### A comparison of density and lattice parameter a for crystals of space group R32 that contain selenium

Using PBEsol in VASP, the density and lattice parameter a were calculated for 9 crystals of space group R32 that contain selenium, and these values make up the table below.

| crystal | density (g/cm³) | a (Å) |
|---|---|---|
| Ni3SeS | 6.98 | 5.7849 |
| Fe4Se3S3 | 6.36 | 5.7906 |
| Mg3Zn3SeO5 | 4.54 | 6.3262 |
| VAlSe3 | 5.27 | 6.3682 |
| KLiNb2Se6 | 4.96 | 6.9342 |
| CsLiNb2Se6 | 5.46 | 6.9981 |
| LaYAl2Se6 | 5.50 | 7.0797 |
| Mg3Zn3Se4O2 | 4.40 | 7.2852 |
| Mg3Zn3Se5O | 4.41 | 7.3084 |

Crystals with a higher density tend to have a smaller lattice parameter a, although this is a general tendency and not a strict rule. One exception can be seen when comparing LaYAl2Se6 with Mg3Zn3SeO5. Although LaYAl2Se6 has the higher density (5.50 g/cm³ against 4.54 g/cm³), its lattice parameter a of 7.0797 Å is larger than that of Mg3Zn3SeO5, which is 6.3262 Å. Of all the crystals in the table, Mg3Zn3Se5O has the largest lattice parameter a at 7.3084 Å, while Ni3SeS has the smallest lattice parameter a at 5.7849 Å.

However, such calculations say nothing about whether all of these crystals can be made, and some exist only as theoretical structures.